# Calculated values of band gaps for crystals that contain aluminium

The table collects the calculated band gaps of 6 crystals that contain aluminium, obtained with r2SCAN+rVV10 as implemented in VASP 6.6.1. The crystal structures had previously been relaxed with PBEsol. It should be kept in mind that the mean atomic mass follows from the formula and is not a calculated result. Calculations of this kind do not show whether all of these crystals can be made, and some of them exist only on paper.

| crystal | mean atomic mass (u) | band gap (eV) |
|---|---|---|
| Nb3Al7Pt2 (Fmmm) | 71.48 | 0.000 |
| Al5Ga2InAs2N6 (Imm2) | 38.94 | 0.000 |
| Al4CoNiPd2 (I4mm) | 54.80 | 0.000 |
| Ca2TaAlO6 (P4/mmm) | 38.41 | 2.120 |
| Al2SiO5 (Pnnm) | 20.26 | 5.444 |
| Al2CO (P-6m2) | 20.49 | 2.342 |

When the table is divided into the 3 crystals that contain oxygen and the others, mean band gaps of 3.302 eV and 0.000 eV are found, respectively. In most cases, the mean atomic mass is lower where the band gap is larger.